Calculated mean nearest-neighbour distance and Young's modulus of crystals that contain indium

For 14 crystals that contain indium, the mean nearest-neighbour distance and Young's modulus were calculated with PET-OMat-S in UPET 0.3.1. The results are given in the following table.

| crystal | structure | mean nearest-neighbour distance (Å) | Young's modulus (GPa) |
|---|---|---|---|
| Sc7InN8 | C2/m | 2.24 | 327.69 |
| Sc4InN5 | Immm | 2.25 | 313.58 |
| Al2Ga3InN6 | Cm | 1.94 | 251.60 |
| Zr2GaInN4 | Cmmm | 2.26 | 183.16 |
| AlIn3N4 | Pm | 2.04 | 169.18 |
| AlInNi2Cu2 | P3m1 | 2.52 | 101.35 |
| Zn2GaInNi4 | Pmmm | 2.53 | 99.57 |
| AlGa2In3P6 | C2 | 2.44 | 94.99 |
| Al3In2As3P2 | R3m | 2.46 | 87.64 |
| In2Co3Pd3Sb2 | Pmm2 | 2.59 | 84.39 |
| Al3In5P8 | C2/m | 2.57 | 54.93 |
| Al4In4Bi4AsP3 | Imm2 | 2.58 | 50.59 |
| InCuPI | I2_12_12_1 | 2.46 | 43.72 |
| InAg6Sn | Pmm2 | 2.93 | 42.16 |

Of the crystals in the table, Sc7InN8 has the highest Young's modulus, at 327.69 GPa, and InAg6Sn has the lowest, at 42.16 GPa. The data indicate that Young's modulus and mean nearest-neighbour distance tend to move in opposite directions. A higher Young's modulus is mostly accompanied by a smaller mean nearest-neighbour distance. This does not hold for In2Co3Pd3Sb2 and InCuPI. The Young's modulus is 84.39 GPa for In2Co3Pd3Sb2 and 43.72 GPa for InCuPI, whereas the mean nearest-neighbour distance is 2.59 Å for In2Co3Pd3Sb2 and 2.46 Å for InCuPI, so that the mean nearest-neighbour distance of In2Co3Pd3Sb2 is larger. A mean Young's modulus of 249.04 GPa is obtained for the 5 crystals that contain nitrogen, against 73.26 GPa for all others.